Shear modulus, elastic constant C44 and formation energy for crystals of two elements

Here is what I got for 11 crystals of two elements. The table lists their shear modulus, elastic constant C44 and formation energy, all calculated with AM05 in VASP.

```
crystal    structure  shear modulus (GPa)  C44 (GPa)  formation energy (eV/atom)
WMo        CsCl type               145.30        131                     -0.0138
In2Pd         P4/mmm                22.52         16                     -0.3628
InAu2         I4/mmm                18.79         24                     -0.1534
CoPt3     Cu3Au type               109.01        136                     -0.0564
InIr3     Cu3Au type                98.56        145                      0.1539
NaCu2    cubic Laves                36.74         40                      0.1870
In2Ir         P4/mmm                47.52         35                     -0.1015
ZnCu       CsCl type                38.58        101                     -0.1016
AlNi       CsCl type                82.08        132                     -0.6833
NiSi2       fluorite                54.34         79                     -0.4761
NaPt2    cubic Laves                77.93         94                     -0.2561
```

InIr3 has the highest elastic constant C44 in the table at 145 GPa, and In2Pd has the lowest elastic constant C44 at 16 GPa. Crystals with a higher elastic constant C44 mostly have a higher shear modulus as well, though not in every case. I'd point to InIr3 and WMo as one exception. The elastic constant C44 is 145 GPa for InIr3 and 131 GPa for WMo, while the shear modulus is 98.56 GPa for InIr3 and 145.30 GPa for WMo, so the shear modulus of InIr3 is lower despite its higher elastic constant C44. Likewise, ZnCu has a higher elastic constant C44 than NiSi2 (101 GPa compared with 79 GPa), and still its shear modulus is lower, at 38.58 GPa compared with 54.34 GPa.